## Table of bulk modulus and elastic constant C11 for crystals that contain aluminium

For each of 16 crystals that contain aluminium, the bulk modulus and elastic constant C11 were calculated with PET-OMAD-S in UPET and entered in the table below.

```
crystal       structure  bulk modulus (GPa)  C11 (GPa)
Al4CuRh          P4/mmm              111.11     191.60
Zr4AlGe           P-6m2              106.78     186.03
Zn2AlCuS4         I-42m               80.85     107.68
YSc2AlN4            R3m              195.76     373.68
TiNb4AlC2         P-6m2              157.84     279.84
AlBAs2              R3m               85.47     143.15
AlSb          NiAs type               66.64      94.26
AlBN2              P3m1              247.70     412.10
ZrHfAlN3           I4mm              240.57     460.16
TaAl2Ru          I4/mmm              173.78     232.45
AlN            wurtzite              192.97     370.09
LaAl2       cubic Laves               61.56     122.19
Al2Pt4P3I3         P3m1               76.15     128.53
Sc3AlN4          I4/mmm              214.49     406.14
Al2CdS4             I-4               40.61      61.47
Zn3Al2Pt3           R3m              113.10     182.18
```

AlBN2 shows the highest bulk modulus in the table (247.70 GPa), Al2CdS4 the lowest (40.61 GPa). The elastic constant C11 and the bulk modulus broadly go together: crystals whose elastic constant C11 is higher mostly have a higher bulk modulus.

The tendency fails for Al4CuRh relative to Zn3Al2Pt3: the elastic constant C11 is higher for Al4CuRh (191.60 GPa, as against 182.18 GPa), whereas the bulk modulus is lower (111.11 GPa, as against 113.10 GPa). The 5 crystals that contain nitrogen have a mean bulk modulus of 218.30 GPa, the remainder one of 97.63 GPa.